This table holds the calculated maximum atomic spin moments of 11 crystals of two elements. The calculations were done in the unnamed plane-wave code at the r2SCAN level. The column with the mean atomic mass needs no calculation, since the formula alone determines it.

```
crystal,structure,max. spin moment of an atom (μB),mean atomic mass (u)
CrPd3,Cu3Au type,3.4,92.81
NiO,rock salt,1.7,37.35
VPt3,I4/mmm,1.3,159.05
NiPd3,Cu3Au type,1.1,94.49
LiTi,CsCl type,0.8,27.40
YFe3,R-3m,2.7,64.11
Fe3Ni2,C2/m,2.9,56.98
CoRu,P3m1,1.9,80.00
RuMo,CsCl type,0.7,98.51
NiO,R-3m,1.6,37.35
VZn3,Fmmm,2.3,61.77
```

- Of all crystals here, RuMo comes out with the smallest maximum atomic spin moment, 0.7 μB. At the other end is CrPd3, with 3.4 μB.
- There is no clear connection between the mean atomic mass and the maximum atomic spin moment of these crystals.
- CrPd3 and NiPd3 have nearly the same mean atomic mass (92.81 u and 94.49 u), but clearly different values of the maximum atomic spin moment: 3.4 μB and 1.1 μB.